## Computed minimum direct gap and mean nearest-neighbour distance in crystals of space group C2/m

I ran PBE calculations in VASP 6.6.1 for 13 crystals of space group C2/m, and the table gives the resulting minimum direct gap and mean nearest-neighbour distance.

| crystal | minimum direct gap (eV) | mean nearest-neighbour distance (Å) |
|---|---|---|
| NaAu7O4 | 0.567 | 2.066 |
| Y3AlN4 | 1.194 | 2.305 |
| Li2V4O11 | 1.473 | 1.738 |
| Hf3GeO8 | 2.292 | 1.996 |
| Pb6Te5Se | 0.762 | 3.221 |
| Sr2NiTeO6 | 0.894 | 2.044 |
| Li2Al3CuO6 | 2.684 | 1.909 |
| LaLuCu2O4 | 2.599 | 1.951 |
| AlInSi2O7 | 3.015 | 1.709 |
| ZrHfSn2O8 | 2.083 | 2.094 |
| Y3InN4 | 1.426 | 2.417 |
| RbAuBr3 | 0.788 | 2.685 |
| LaNbPb2O6 | 2.077 | 2.145 |

In terms of mean nearest-neighbour distance, Pb6Te5Se was at the top with 3.221 Å and AlInSi2O7 at the bottom with 1.709 Å. There was a general tendency for a larger minimum direct gap to go with a smaller mean nearest-neighbour distance. This did not hold for Y3InN4 compared with NaAu7O4. With a larger minimum direct gap of 1.426 eV against 0.567 eV, Y3InN4 still had a larger mean nearest-neighbour distance, 2.417 Å against 2.066 Å. Another exception was Hf3GeO8. Its minimum direct gap of 2.292 eV was larger than the 1.473 eV of Li2V4O11, but its mean nearest-neighbour distance, 1.996 Å, was larger than the 1.738 Å of Li2V4O11.